## Crystals of three elements: minimum direct gap, formation energy and volume per atom

For 9 crystals of three elements, the minimum direct gap, formation energy and volume per atom were calculated with PBE+D3(BJ) using CP2K. The results are given in the table.

| crystal | minimum direct gap (eV) | formation energy (eV/atom) | volume per atom (Å³) |
|---|---|---|---|
| K3LiGe4 (Pnma) | 1.1 | -0.2805 | 28.444 |
| BaMg2P2 (P-3m1) | 1.9 | -0.9417 | 24.783 |
| BPS4 (I222) | 2.1 | -0.3936 | 21.048 |
| NaZnAs (P4/nmm) | 0.6 | -0.4466 | 19.548 |
| AlB7As8 (Imm2) | 0.4 | 0.5675 | 18.606 |
| BaCaH4 (Pmn2_1) | 3.2 | -0.5742 | 14.939 |
| SnTeO4 (Cmmm) | 1.6 | -1.0856 | 13.868 |
| SnSiO4 (P2) | 2.1 | -1.9303 | 13.786 |
| Li2GeO3 (Cmc2_1) | 3.7 | -2.0052 | 10.617 |

In general, the formation energy is higher where the volume per atom is larger. BaMg2P2 and AlB7As8 do not follow this trend. BaMg2P2 has the larger volume per atom (24.783 Å³ against 18.606 Å³), but its formation energy is lower (-0.9417 eV/atom against 0.5675 eV/atom). K3LiGe4 has the largest volume per atom of all entries, 28.444 Å³, while Li2GeO3 has the smallest volume per atom, 10.617 Å³.